For 9 crystals of two elements, volume per atom and density were computed with RPBE+D3, using VASP, and are collected below. The column for mean atomic mass is fixed by each formula and was not calculated.

| crystal | structure | volume per atom (Å³) | density (g/cm³) | mean atomic mass (u) |
|---|---|---|---|---|
| BN | R3m | 8.97 | 2.30 | 12.41 |
| Nb2N | P-3m1 | 13.49 | 8.20 | 66.61 |
| ScF3 | ReO3 type | 17.09 | 2.48 | 25.49 |
| PtS2 | CdI2 type | 17.60 | 8.15 | 86.40 |
| TaS2 | P6_3/mmc | 19.43 | 6.98 | 81.69 |
| Au2Pb | cubic Laves | 22.91 | 14.52 | 200.38 |
| ErBi | rock salt | 32.66 | 9.56 | 188.12 |
| KBr | rock salt | 39.62 | 2.49 | 59.50 |
| CsI | rock salt | 64.96 | 3.32 | 129.91 |

Crystals with a higher density tend to have a higher mean atomic mass as well, though not in every case. Compared with CsI, Nb2N has a higher density, 8.20 g/cm³ against 3.32 g/cm³, and nevertheless a lower mean atomic mass, 66.61 u against 129.91 u. For CsI the atoms weigh more on average, yet the density is lower than for Nb2N. They take up more room: 64.96 Å³ per atom against 13.49 Å³.